Calculated lattice parameter c and Debye temperature for crystals of space group P6_222

For 9 crystals of space group P6_222, the lattice parameter c and Debye temperature were calculated with PET-OMAD-S. The calculations were done in UPET 0.3.1. The table shows the results.

```
crystal   c (Å)  elastic Debye temperature (K)
CrSi2    6.3171                         763.24
MoSi2    6.5663                         637.92
WSi2     6.6079                         514.18
TaSi2    6.5516                         504.87
NbGe2    6.7500                         460.95
MoSn2    7.3730                         333.58
WSn2     7.4237                         295.25
MoPb2    7.4961                         207.90
WPb2     7.5823                         191.73
```

When the lattice parameter c is larger, the Debye temperature is usually lower. The trend does not hold for MoSi2 and TaSi2. MoSi2 has a lattice parameter c of 6.5663 Å, while TaSi2 has 6.5516 Å. However, MoSi2 has a Debye temperature of 637.92 K, which is higher than the 504.87 K of TaSi2. I split the table into two groups. The 4 crystals that contain silicon have a mean Debye temperature of 605.05 K. For the rest, the mean is 297.88 K.